The table lists the maximum shift of a host atom, defect formation energy and outward shift of the neighbours of 17 point defects in crystals that contain silicon, calculated with PBEsol in GPAW 26.7.0.

| crystal | crystal structure | defect | max. shift of a host atom (Å) | defect formation energy (eV) | mean outward shift of neighbours (Å) |
|---|---|---|---|---|---|
| SiGe5Sn2 | R3m | Ge vacancy (site 1 of 5), cell of 31 atoms | 1.921 | -0.1 | -0.55 |
| Si3C | P3m1 | C vacancy, cell of 35 atoms | 1.484 | -2.2 | -0.24 |
| Si4GeSn2C5 | Cm | Si vacancy (site 4 of 4), cell of 23 atoms | 0.973 | 5.4 | 0.53 |
| WSiC2 | P6_3mc | Si-on-C antisite (4-fold site), cell of 32 atoms | 0.741 | 1.1 | 0.36 |
| Si2GeSn | Pmm2 | Ge vacancy, cell of 31 atoms | 0.514 | 2.1 | -0.29 |
| SiGeO4 | C222_1 | O vacancy (site 1 of 2), cell of 23 atoms | 0.466 | 3.8 | -0.28 |
| Si5GeN8 | R-3m | Si vacancy (4-fold site), cell of 27 atoms | 0.227 | 10.2 | 0.19 |
| SiC | wurtzite | C-on-Si antisite, −0.75% biaxial strain in the (0001) plane, cell of 36 atoms | 0.219 | 2.8 | -0.22 |
| Si5Ge5Sn2 | Cm | Sn-on-Si antisite (site 1 of 5), cell of 36 atoms | 0.191 | -0.1 | 0.18 |
| Mg2SiGeO6 | R3 | Mg vacancy (site 1 of 2), cell of 39 atoms | 0.128 | 8.7 | 0.08 |
| W2MoSi6 | Fmmm | Si vacancy (next to 1 Mo, 5 Si and 4 W), cell of 26 atoms | 0.126 | 3.1 | -0.01 |
| MoSiC2 | P-4m2 | Si-on-Mo antisite, cell of 32 atoms | 0.112 | -1.6 | -0.10 |
| Co4Si3Ge | R3 | Co-on-Ge antisite, cell of 32 atoms | 0.092 | 1.3 | -0.03 |
| Cr2MoSi6 | C222 | Cr vacancy, cell of 35 atoms | 0.079 | 2.9 | -0.04 |
| TaWMoSi6 | Fmm2 | Si vacancy (next to 1 Mo, 5 Si, 3 Ta and 1 W), cell of 26 atoms | 0.074 | 3.2 | 0.00 |
| CoNi3Si8 | Cmmm | Si vacancy (next to 2 Co, 2 Ni and 6 Si), cell of 23 atoms | 0.062 | 1.9 | -0.01 |
| Si4Ge3C | Amm2 | Ge-on-Si antisite (next to 4 Ge), cell of 32 atoms | 0.045 | 0.2 | 0.04 |

The Ge vacancy in SiGe5Sn2 has the largest maximum shift of a host atom, 1.921 Å, and the Ge-on-Si antisite in Si4Ge3C the smallest, 0.045 Å. In this table, maximum shift of a host atom and outward shift of the neighbours show no clear relation. The 4 crystals that contain tin have a mean maximum shift of a host atom of 0.900 Å, the others one of 0.297 Å. The energies given are for neutral defects whose atoms come from or go to the pure elements.